This table summarises the ionisation energy and minimum direct gap of 9 sheets that contain selenium. Each value comes from an LDA calculation run in GPAW with local orbitals. Before these calculations, all structures had been relaxed with rev-vdW-DF2.

<table>
<tr><th>crystal</th><th>form</th><th>ionisation energy (eV)</th><th>minimum direct gap (eV)</th></tr>
<tr><td>Ge3SnSe4</td><td>2 layers</td><td>4.88</td><td>1.065</td></tr>
<tr><td>WMoTe2Se2</td><td>single layer</td><td>5.08</td><td>1.259</td></tr>
<tr><td>WTeSe</td><td>4 layers</td><td>4.27</td><td>1.308</td></tr>
<tr><td>Sc2Ge2Se5</td><td>2 layers</td><td>6.06</td><td>0.845</td></tr>
<tr><td>PbSe</td><td>2 layers</td><td>4.63</td><td>1.007</td></tr>
<tr><td>Ge2TeSe</td><td>single layer</td><td>4.50</td><td>0.693</td></tr>
<tr><td>GeSe</td><td>3 layers</td><td>4.75</td><td>0.874</td></tr>
<tr><td>Sb2Te2Se</td><td>2 layers</td><td>4.91</td><td>0.257</td></tr>
<tr><td>SnSe</td><td>single layer</td><td>4.58</td><td>0.906</td></tr>
</table>

The largest minimum direct gap in the table belongs to WTeSe, at 1.308 eV, and the smallest to Sb2Te2Se, at 0.257 eV. In this table, the ionisation energy and the minimum direct gap show no clear relationship. For Ge3SnSe4, the ionisation energy is 4.88 eV and the minimum direct gap 1.065 eV. For Sb2Te2Se, the figures are 4.91 eV and 0.257 eV, so a similar ionisation energy comes with a clearly different minimum direct gap.